Calculations with MACE-MPA-0+D3(BJ) in MACE gave the mean nearest-neighbour distance and formation energy of the 8 crystals of space group F-43m listed here. Mean atomic masses were taken from the formulas and did not come from the calculations.

\begin{tabular}{lrrr}
\hline
crystal & mean nearest-neighbour distance (Å) & formation energy (eV/atom) & mean atomic mass (u) \\
\hline
CaMgFeH6 & 1.74 & -0.5533 & 14.0 \\
SrTaSbO6 & 2.07 & -2.5819 & 54.0 \\
KHfTiBiO6 & 2.13 & -2.6782 & 57.0 \\
KNaTaNbO6 & 2.16 & -2.7396 & 43.2 \\
CaHfSnPbO6 & 2.21 & -2.5705 & 64.0 \\
AlInP2 & 2.42 & -0.3492 & 50.9 \\
InAlSb2 & 2.70 & -0.0491 & 96.3 \\
AlInBi2 & 2.80 & 0.1386 & 139.9 \\
\hline
\end{tabular}

AlInBi2 had the largest mean nearest-neighbour distance in the table (2.80 Å), and CaMgFeH6 had the smallest mean nearest-neighbour distance (1.74 Å). As a tendency, the mean atomic mass was higher for crystals with a larger mean nearest-neighbour distance. Against this tendency, the mean atomic mass of KNaTaNbO6 (43.2 u) was lower than that of SrTaSbO6 (54.0 u), even though its mean nearest-neighbour distance was larger (2.16 Å against 2.07 Å).